### Crystals of the CsCl type and their density of states near the Fermi level and Fermi velocity

We used VASP with LAK to calculate the density of states near the Fermi level and Fermi velocity of 10 crystals of the CsCl type. The table shows the values. All structures were first relaxed with PBEsol. The mean atomic mass follows directly from the formula and was not calculated.

<table>
<tr><th>crystal</th><th>DOS within 0.2 eV of the Fermi level (states/eV per atom)</th><th>mean Fermi velocity (×10⁵ m/s)</th><th>mean atomic mass (u)</th></tr>
<tr><td>CoNi</td><td>0.98</td><td>4.063</td><td>58.81</td></tr>
<tr><td>TaAl</td><td>0.87</td><td>4.825</td><td>103.97</td></tr>
<tr><td>MgAg</td><td>0.27</td><td>13.547</td><td>66.09</td></tr>
<tr><td>CoPt</td><td>0.73</td><td>5.026</td><td>127.01</td></tr>
<tr><td>PtIr</td><td>1.37</td><td>4.026</td><td>193.65</td></tr>
<tr><td>NiPt</td><td>1.42</td><td>3.704</td><td>126.89</td></tr>
<tr><td>FePt</td><td>1.13</td><td>3.887</td><td>125.46</td></tr>
<tr><td>TiAu</td><td>0.68</td><td>4.080</td><td>122.42</td></tr>
<tr><td>MnMo</td><td>0.96</td><td>4.768</td><td>75.44</td></tr>
<tr><td>FeCo</td><td>0.30</td><td>7.393</td><td>57.39</td></tr>
</table>

The density of states near the Fermi level ranges from 0.27 states/eV per atom for MgAg to 1.42 states/eV per atom for NiPt. In general, a higher Fermi velocity goes with a lower density of states near the Fermi level, with some exceptions. For TaAl and TiAu the order is not as expected. TaAl has a higher Fermi velocity (4.825 ×10⁵ m/s against 4.080 ×10⁵ m/s) and a higher density of states near the Fermi level (0.87 states/eV per atom against 0.68 states/eV per atom). PtIr and TiAu have nearly the same Fermi velocity, 4.026 ×10⁵ m/s and 4.080 ×10⁵ m/s. Their densities of states near the Fermi level differ clearly, 1.37 states/eV per atom against 0.68 states/eV per atom.